The formation energy, density and volume per atom shown for the following 9 crystals that contain tellurium were obtained by calculation, with PBEsol as the method and VASP 6.6.1 as the code. The column for mean atomic mass needs no calculation, since the formula determines it.

```
crystal            formation energy (eV/atom)  density (g/cm³)  volume per atom (Å³)  mean atomic mass (u)
Pb4Te3Se (Pmmm)                        -0.402            8.316                  32.2                 161.3
Au2HgSiTeSe3 (Cm)                      -0.097            8.131                  25.2                 123.4
Ag2Te (I4/mmm)                          0.034            8.019                  23.7                 114.4
Pd4TeSe7 (R3)                          -0.297            7.663                  20.0                  92.2
ScCuTe2 (R-3m)                         -0.616            6.514                  23.2                  90.9
GaIn3Te2Se2 (C2)                       -0.338            6.181                  27.8                 103.4
Ge6Sn2TeSe7 (Pm)                       -0.264            5.958                  23.6                  84.6
Na2HgSiTeSe3 (Cm)                      -0.568            4.885                  27.2                  79.9
K6TeC (P-6m2)                           0.297            2.047                  37.9                  46.8
```

There is no clear connection between the volume per atom and the formation energy of these crystals. The volume per atom is largest for K6TeC and smallest for Pd4TeSe7, with values of 37.9 Å³ and 20.0 Å³.